### Band gap and effective electron mass of crystals of four elements

The values in this table are band gap and effective electron mass for 10 crystals of four elements, calculated in VASP 6.6.1 at the PBEsol level.

```
crystal      structure  band gap (eV)  electron mass (mₑ)
CsAuBr2Cl           Cm           0.31                0.12
PdPt3Se4S4         P-1           0.60                0.59
LiInPI             R3m           0.62                0.40
K6BiSbO8            P2           1.15                0.52
Mg2ZnCdSe4          Pm           1.33                0.12
ZnCdC2N4         P-3m1           2.13                0.69
MgZrAl4N6           Cm           3.30                0.96
LaLuGa2O6          R32           3.71                0.42
Sc2Al5InO12         R3           4.17                0.51
RbAlSiO4          P6_3           4.57                0.46
```

A similar effective electron mass does not mean a similar band gap. K6BiSbO8 has 0.52 mₑ and Sc2Al5InO12 has 0.51 mₑ, yet the band gaps are 1.15 eV and 4.17 eV. Comparing the effective electron mass with the band gap across the table, no obvious trend shows up. The 3 crystals that contain aluminium have a mean effective electron mass of 0.64 mₑ, while the rest average 0.41 mₑ.